**Formation energy, mean nearest-neighbour distance, longitudinal speed of sound and bulk modulus across crystals of space group P3m1**

Here are the formation energy, mean nearest-neighbour distance, longitudinal speed of sound and bulk modulus of 10 crystals of space group P3m1, as obtained from LDA calculations with SIESTA.

```
crystal    formation energy (eV/atom)  mean nearest-neighbour distance (Å)  longitudinal speed of sound (km/s)  bulk modulus (GPa)
MgCdHgTe3                     −0.4070                                2.780                                3.23                  45
ZnCdHgTe3                     −0.1718                                2.681                                3.39                  56
MgCdHgSe3                     −0.6655                                2.593                                3.55                  56
ZnCdHgSe3                     −0.3896                                2.509                                3.55                  67
Zn2PI                         −0.3079                                2.385                                3.64                  43
MgHg2S3                       −0.7000                                2.489                                3.75                  64
ZnCdHgS3                      −0.6936                                2.393                                4.12                  80
ZnGeSe                        −0.0143                                2.623                                4.32                  69
GaInAs2                       −0.2422                                2.496                                4.42                  64
MgSiN2                        −1.3317                                1.776                                9.35                 161
```

There is a tendency for the bulk modulus to be higher where the longitudinal speed of sound is higher. An exception to this is Zn2PI compared with ZnCdHgTe3. Its longitudinal speed of sound is higher (3.64 km/s against 3.39 km/s), and still its bulk modulus (43 GPa) is lower than that of ZnCdHgTe3 (56 GPa).